# Crystals that contain lithium: calculated density, Fermi velocity, density of states near the Fermi level and mean nearest-neighbour distance

Here you find 10 crystals that contain lithium with their density, Fermi velocity, density of states near the Fermi level and mean nearest-neighbour distance, each calculated with PBEsol in VASP.

| crystal | structure | density (g/cm³) | mean Fermi velocity (×10⁵ m/s) | DOS within 0.2 eV of the Fermi level (states/eV per atom) | mean nearest-neighbour distance (Å) |
|---|---|---|---|---|---|
| LiC | zinc blende | 1.23 | 3.6 | 1.14 | 2.0253 |
| Li3Ti | Cu3Au type | 1.62 | 1.2 | 1.80 | 2.9202 |
| Ca2LiAl | Heusler | 1.78 | 3.5 | 0.64 | 3.2603 |
| CaLiAlCu | F-43m | 3.17 | 4.1 | 0.61 | 2.8606 |
| Li2CuAs | Heusler | 4.86 | 5.8 | 0.30 | 2.5673 |
| CaLiIn2 | F-43m | 4.95 | 5.8 | 0.55 | 3.1111 |
| Li2InNi | F-43m | 5.42 | 6.9 | 0.46 | 2.6510 |
| LiTiRh2 | Heusler | 8.26 | 4.9 | 0.55 | 2.5718 |
| LiIn2Ru | Heusler | 8.45 | 6.5 | 0.49 | 2.7830 |
| LiZrPt2 | Heusler | 12.71 | 7.5 | 0.47 | 2.7468 |

You can see a tendency for the density to be higher where the Fermi velocity is higher. The tendency breaks for Li2CuAs and LiTiRh2. With 5.8 ×10⁵ m/s against 4.9 ×10⁵ m/s, the Fermi velocity of Li2CuAs is higher, yet its density (4.86 g/cm³) is lower than that of LiTiRh2 (8.26 g/cm³). Of all entries, LiZrPt2 shows the highest density (12.71 g/cm³) and LiC the lowest (1.23 g/cm³).